Here 9 point defects in crystals that contain carbon are compared by their distance to the site's neighbours, substitution energy and density of states near the Fermi level, each value calculated with HSE06 as implemented in the unnamed plane-wave code.

```
crystal   crystal structure                      defect  mean distance to neighbours (Å)  substitution energy (eV)  DOS within 0.4 eV of the Fermi level (states/eV per atom)
TaC               rock salt  Bi-doped, cell of 54 atoms                            2.321                      7.75                                                        0.2
B13C2                  R-3m  Ga-doped, cell of 60 atoms                            2.116                      2.02                                                        0.1
Nb2Si3C5               P3m1   B-doped, cell of 40 atoms                            2.076                      0.89                                                        0.3
Si4GeC2                 R3m  Al-doped, cell of 42 atoms                            2.317                      0.79                                                        0.1
Ti3AlC                Pm-3m  Cd-doped, cell of 35 atoms                            2.990                      0.61                                                        0.4
ZrHf2C2                R-3m  Nb-doped, cell of 35 atoms                            2.322                      0.37                                                        0.4
Cr23C6                Fm-3m  Fe-doped, cell of 29 atoms                            2.439                     -0.26                                                        0.4
Ti10Ga6C              P-31m  Ge-doped, cell of 51 atoms                            2.825                     -0.82                                                        0.6
GaMo2C             P6_3/mmc   V-doped, cell of 32 atoms                            2.001                     -1.10                                                        0.4
```

As a rule, though not without exceptions, a higher substitution energy goes with a lower density of states near the Fermi level in this table. Bi-doped TaC runs against this trend. Its substitution energy is higher than that of Al-doped Si4GeC2 (7.75 eV against 0.79 eV), yet its density of states near the Fermi level is higher (0.2 states/eV per atom against 0.1 states/eV per atom). Of all entries, Bi-doped TaC shows the highest substitution energy (7.75 eV), while V-doped GaMo2C shows the lowest (-1.10 eV). All defects here are neutral. Their energies refer to atoms exchanged with the pure elements.